Listed here are the band gaps of 8 crystals that contain barium, as obtained from revPBE calculations run in PySCF. The crystal structures had been relaxed with LDA before these calculations. The mean atomic mass is given by the formula of each crystal and was not computed.

```
crystal	structure	mean atomic mass (u)	band gap (eV)
Ba2AgAuBi2	P-6m2	166	0.00
Ba2AgAuSb2	P-6m2	137	0.00
Ba2AgAuAs2	P-6m2	122	0.00
BaPbO3	cubic perovskite	79	0.00
BaSnO3	cubic perovskite	61	0.86
BaZrO3	cubic perovskite	55	3.23
Ba2TiSnO6	Fm-3m	54	3.00
BaTiO3	R3m	47	2.13
```

Crystals with a larger band gap mostly have a lower mean atomic mass. One exception is BaZrO3. Its band gap is larger than that of BaTiO3 (3.23 eV against 2.13 eV), and still its mean atomic mass, at 55 u, is higher than that of BaTiO3, at 47 u.